The table lists the change in volume per atom, distance to the site's neighbours and maximum gap near the Fermi level of 9 point defects in crystals that contain aluminium, calculated with r2SCAN+D3(BJ) in the unnamed code.

```
crystal    crystal structure                      defect  change in volume (%)  mean distance to neighbours (Å)  max. gap near the Fermi level (eV)
Al6C3N2                 R-3m  Sn-doped, cell of 44 atoms                 1.343                             2.11                                0.32
YSc3AlN5                 R3m   S-doped, cell of 30 atoms                 3.132                             2.48                                0.41
Al3B2AsP4                R3m   O-doped, cell of 40 atoms                 0.580                             2.26                                0.61
Al2PBrCl2               P2/m  Zr-doped, cell of 24 atoms                 2.144                             2.56                                1.11
Al4As3P                 Amm2  Sn-doped, cell of 64 atoms                 0.599                             2.59                                1.63
GaAlP2                 P-4m2  Ge-doped, cell of 32 atoms                -0.179                             2.37                                1.87
Al7GaP8                   Pm   S-doped, cell of 32 atoms                 0.009                             2.42                                2.05
ScZn3AlO6                R3m  Ga-doped, cell of 44 atoms                 0.581                             1.88                                2.48
LaAlO3                  R-3c  Ca-doped, cell of 40 atoms                -0.692                             2.68                                4.43
```

The maximum gap near the Fermi level and the change in volume per atom tend to change in opposite directions: crystals with a larger maximum gap near the Fermi level mostly have a smaller change in volume per atom. This does not hold for Sn-doped Al4As3P and O-doped Al3B2AsP4: Sn-doped Al4As3P has the larger maximum gap near the Fermi level of the two, 1.63 eV compared with 0.61 eV, while its change in volume per atom of 0.599 % is larger than the 0.580 % of O-doped Al3B2AsP4. Ga-doped ScZn3AlO6 and Ge-doped GaAlP2 form another exception. Although Ga-doped ScZn3AlO6 has a larger maximum gap near the Fermi level than Ge-doped GaAlP2 (2.48 eV and 1.87 eV), the change in volume per atom of Ga-doped ScZn3AlO6 (0.581 %) is larger than that of Ge-doped GaAlP2 (-0.179 %).